## Mean nearest-neighbour distance, layer spacing, minimum direct gap and energy above the bulk for a set of sheets that contain iodine

The table lists the mean nearest-neighbour distance, layer spacing, minimum direct gap and energy above the bulk of 10 sheets that contain iodine, calculated with PBE+D3(BJ) in Quantum ESPRESSO.

```
crystal        form  mean nearest-neighbour distance (Å)  layer spacing (Å)  minimum direct gap (eV)  energy above the bulk (J/m²)
HgI2       2 layers                               2.8378             6.2579                      1.4                         0.242
AgI        3 layers                               2.8909             6.3637                      1.5                         0.336
MgIBr      3 layers                               2.7733             6.5455                      3.3                         0.227
Be2PI      2 layers                               2.1713             6.5915                      1.6                         0.472
LiInI2Br2  2 layers                               2.7696             6.6286                      1.6                         0.226
CdI2       2 layers                               3.0046             6.8461                      2.5                         0.233
MgI2       2 layers                               2.9156             6.8504                      3.9                         0.225
LaI3       2 layers                               3.1654             6.9517                      3.1                         0.195
PbI2       4 layers                               3.2391             6.9823                      2.3                         0.208
SnPbI4     2 layers                               3.1968             7.0173                      2.2                         0.209
```

Crystals with a higher energy above the bulk mostly have a smaller layer spacing. Against this tendency, Be2PI has a higher energy above the bulk than HgI2 (0.472 J/m² against 0.242 J/m²) and yet a larger layer spacing (6.5915 Å against 6.2579 Å). Of all entries, SnPbI4 has the largest layer spacing (7.0173 Å) and HgI2 the smallest (6.2579 Å).